## Density, volume per atom and band gap of crystals that contain scandium

The table lists the density, volume per atom and band gap of 6 crystals that contain scandium, calculated with r2SCAN in VASP 6.6.1. Mean atomic masses are taken from the formula and were not calculated.

| crystal | structure | density (g/cm³) | volume per atom (Å³) | band gap (eV) | mean atomic mass (u) |
|---|---|---|---|---|---|
| SrScSi4 | I-4m2 | 3.4 | 20.1 | 0.000 | 41 |
| ScRhSe | half-Heusler | 6.8 | 18.5 | 0.000 | 76 |
| ScHfN2 | P4/mmm | 9.2 | 11.4 | 0.000 | 63 |
| MgSc2Al | Heusler | 2.8 | 20.8 | 0.000 | 35 |
| ScNiPt4 | Cmmm | 14.9 | 16.4 | 0.000 | 147 |
| LuScO3 | R32 | 7.0 | 12.7 | 4.838 | 54 |

The largest volume per atom belongs to MgSc2Al, the smallest to ScHfN2. Where the volume per atom is larger, the density is mostly lower. One exception: ScNiPt4 has a larger volume per atom than ScHfN2 (16.4 Å³ against 11.4 Å³), while its density is higher (14.9 g/cm³ against 9.2 g/cm³). The mean atomic mass of ScNiPt4, 147 u, exceeds that of ScHfN2, 63 u, by enough to outweigh the larger volume per atom of ScNiPt4. This is why ScNiPt4 is the denser of the two.